Effective electron mass and minimum direct gap calculated for crystals that contain silicon

The table below gives the effective electron mass and minimum direct gap of 10 crystals that contain silicon. All values were obtained from LDA calculations carried out in CP2K. Prior to these calculations, all structures were relaxed with PBEsol.

| crystal | electron mass (mₑ) | minimum direct gap (eV) |
|---|---|---|
| Ge2SiN4 (Imma) | 0.378 | 2.244 |
| Zn3In2Si3N8 (Pm) | 0.253 | 0.778 |
| SiC (P3m1) | 0.407 | 3.126 |
| SiSn3O8 (C2) | 0.269 | 1.810 |
| Si9Ge (Cm) | 0.257 | 0.903 |
| Si3N4 (P31c) | 0.690 | 4.659 |
| Si7SnC8 (Pm) | 0.341 | 1.710 |
| SnSiO4 (C222_1) | 0.539 | 2.900 |
| ZnSiO3 (Ibam) | 0.518 | 3.621 |
| ZrSi2O6 (C222) | 0.596 | 5.149 |

Si3N4 shows the largest effective electron mass (0.690 mₑ) and Zn3In2Si3N8 the smallest (0.253 mₑ). In general, the minimum direct gap tends to be larger where the effective electron mass is larger. This tendency is not without exceptions. Si3N4 has a larger effective electron mass than ZrSi2O6 (0.690 mₑ against 0.596 mₑ), yet its minimum direct gap is smaller (4.659 eV against 5.149 eV).